**Table of volume per atom and density for crystals of space group P3m1 that contain nitrogen**

Listed here are 8 crystals of space group P3m1 that contain nitrogen with their volume per atom and density. I obtained every value from PBEsol calculations run in the unnamed code.

```
crystal	volume per atom (Å³)	density (g/cm³)
ScAlIn4As5N	24.9	5.1
In3PN2	18.4	6.1
Zr3Al2MoN2	15.2	6.2
Al3SbN2	14.8	4.3
Hf3Al2MoN2	14.8	10.0
AlIn5N6	14.6	6.5
InBN2	10.4	6.2
TaWMoN3	10.2	13.6
```

I find the largest value of volume per atom for ScAlIn4As5N, 24.9 Å³, and the smallest for TaWMoN3, 10.2 Å³. On the whole, the volume per atom falls as the density rises, though not for every pair. Hf3Al2MoN2 goes against this. Its density is higher than that of InBN2 (10.0 g/cm³ against 6.2 g/cm³), yet its volume per atom is larger (14.8 Å³ against 10.4 Å³). Although the atoms of Hf3Al2MoN2 take up more room than those of InBN2, Hf3Al2MoN2 has the higher density. This follows from the mean atomic mass, which is 89.17 u for Hf3Al2MoN2 and 38.41 u for InBN2. The larger mass outweighs the larger volume. In3PN2 and InBN2 have nearly the same density (6.1 g/cm³ and 6.2 g/cm³) but clearly different volume per atom (18.4 Å³ and 10.4 Å³).